Point defects in crystals that contain tungsten compared by maximum gap near the Fermi level and substitution energy

Using CP2K at the PBE level, the maximum gap near the Fermi level and substitution energy were obtained for 8 point defects in crystals that contain tungsten. They are listed below.

```
crystal	crystal structure	defect	max. gap near the Fermi level (eV)	substitution energy (eV)
W3MoO12	Amm2	N-doped, cell of 32 atoms	0.4	4.305
WO3	Im-3	Mo-doped, cell of 32 atoms	0.4	1.676
WMoSe4	–	Sb-doped, sheet, cell of 36 atoms	0.5	4.029
Ba2MgWO6	Fm-3m	Sb-doped, cell of 40 atoms	1.3	6.547
WTeO6	R-3	Mo-doped, +1% biaxial strain in the (0001) plane, cell of 32 atoms	1.4	1.603
HgWTeO6	P-42_1m	V-doped, cell of 36 atoms	1.8	-3.475
ZnWO4	P2/c	Ta-doped, cell of 24 atoms	2.9	-0.146
Li2HfWO6	R3	Na-doped, cell of 40 atoms	2.9	0.768
```

Where the maximum gap near the Fermi level is larger, the substitution energy is mostly lower. Compare Sb-doped Ba2MgWO6 with Mo-doped WO3: the maximum gap near the Fermi level is 1.3 eV and 0.4 eV respectively, so Sb-doped Ba2MgWO6 has the larger maximum gap near the Fermi level, yet its substitution energy is higher (6.547 eV against 1.676 eV). All defects are taken as neutral, with energies referred to the pure elements for the atoms exchanged.